**Table of mean nearest-neighbour distance and surface energy for films that contain phosphorus**

Listed below are 12 films that contain phosphorus with their mean nearest-neighbour distance and surface energy. These are calculated values, obtained with PET-OMat-S+D3(BJ) in UPET 0.3.1.

```
crystal,crystal structure,film,mean nearest-neighbour distance (Å),surface energy (J/m²)
GaAlP2(100),P-4m2,9.6 Å,2.342,1.101
Hf2P2S(11-20),P-3m1,5.6 Å,2.417,1.078
Al2AsP(11-20),R3m,9.9 Å,2.365,1.042
GaP(110),zinc blende,9.7 Å,2.344,1.034
Al2Ga2InP5(11-20),R3m,7.8 Å,2.359,0.980
AlB2AsP2(010),Imm2,3.4 Å,1.984,0.947
Al3In2AsP4(11-20),R3m,8.0 Å,2.387,0.915
AlGa2In2P5(11-20),R3m,4.0 Å,2.371,0.755
Hg2P3Cl(001),C2/c,11.2 Å,2.417,0.752
Ga3Sb2P(100),Imm2,6.2 Å,2.460,0.737
In3SbP2(11-20),P3m1,6.6 Å,2.603,0.646
In2AsP(11-20),R3m,4.3 Å,2.544,0.613
```

The surface energy ranges from 0.613 J/m² for In2AsP(11-20) to 1.101 J/m² for GaAlP2(100). The mean nearest-neighbour distance and the surface energy tend to move in opposite directions: crystals with a larger mean nearest-neighbour distance mostly show a lower surface energy.

For Hf2P2S(11-20) and AlB2AsP2(010) the tendency is reversed. The mean nearest-neighbour distance is 2.417 Å for Hf2P2S(11-20) and 1.984 Å for AlB2AsP2(010), while the surface energy is 1.078 J/m² and 0.947 J/m², so that the surface energy of Hf2P2S(11-20) is higher despite its larger mean nearest-neighbour distance. The mean surface energy is 0.782 J/m² for the 5 crystals that contain indium, against 0.956 J/m² for the rest. For Al2AsP(11-20) and AlGa2In2P5(11-20), the mean nearest-neighbour distance hardly differs (2.365 Å against 2.371 Å), while the surface energy differs clearly (1.042 J/m² against 0.755 J/m²).